### Formation energies of crystals that contain silicon

The table lists the formation energies of 10 crystals that contain silicon, calculated with PBE in GPAW 26.7.0. No calculation is needed for the mean atomic mass, which follows from the formula.

| crystal | mean atomic mass (u) | formation energy (eV/atom) |
|---|---|---|
| ZrSiGeN4 (Pm) | 35.4 | -0.69 |
| Si6GeSn (P1) | 45.0 | 0.08 |
| Nb2SiN3 (P-3m1) | 42.7 | -0.67 |
| Si2Ge3Sn6Pb (C2) | 99.5 | 0.10 |
| Ti2NbVSi8 (Pmm2) | 38.7 | -0.45 |
| Ca3SiO5 (R3m) | 25.4 | -2.95 |
| Si2PbC3 (I-4m2) | 49.9 | 0.45 |
| Ta6AlSi (Pm-3) | 142.6 | -0.18 |
| TiSi3O8 (P3m1) | 21.7 | -2.74 |
| Zr2NbNiSi4 (Pm) | 55.8 | -0.60 |

The formation energy is highest for Si2PbC3 (0.45 eV/atom) and lowest for Ca3SiO5 (-2.95 eV/atom). Mean atomic mass and formation energy mostly rise together: a higher mean atomic mass usually means a higher formation energy. Counterexample: Ta6AlSi and Si2PbC3. Mean atomic mass: 142.6 u and 49.9 u. Formation energy: -0.18 eV/atom and 0.45 eV/atom. So Ta6AlSi has the higher mean atomic mass and yet the lower formation energy.